### Films with (10-10) faces: density of states near the Fermi level and work function

SIESTA calculations with optB88-vdW gave the density of states near the Fermi level and work function of the 8 films with (10-10) faces in the table. Geometries come from an earlier relaxation with PBEsol.

\begin{tabular}{lrrrr}
\hline
crystal & crystal structure & film & DOS within 0.2 eV of the Fermi level (states/eV per atom) & work function (eV) \\
\hline
NiCu(10-10) & R-3m & 4.3 Å & 1.35 & 4.950 \\
TaN(10-10) & P-62m & 6.0 Å & 0.51 & 3.512 \\
Mn3FeTe4(10-10) & P-3m1 & 7.1 Å & 0.81 & 4.623 \\
PtSn(10-10) & NiAs type & 10.7 Å & 0.41 & 4.400 \\
Al5Mo(10-10) & P6\_322 & 12.7 Å & 0.33 & 3.991 \\
PdTe2(10-10) & CdI2 type & 14.0 Å & 0.38 & 4.821 \\
Ba2SrPt3Sb3(10-10) & R32 & 6.8 Å & 0.41 & 2.869 \\
Ta2NbN3(10-10) & P-62m & 13.5 Å & 0.40 & 4.633 \\
\hline
\end{tabular}

A plot of work function against density of states near the Fermi level for these crystals would show scatter rather than a trend. Of all entries, NiCu(10-10) reaches the highest density of states near the Fermi level, 1.35 states/eV per atom, while Al5Mo(10-10) has the lowest density of states near the Fermi level, 0.33 states/eV per atom.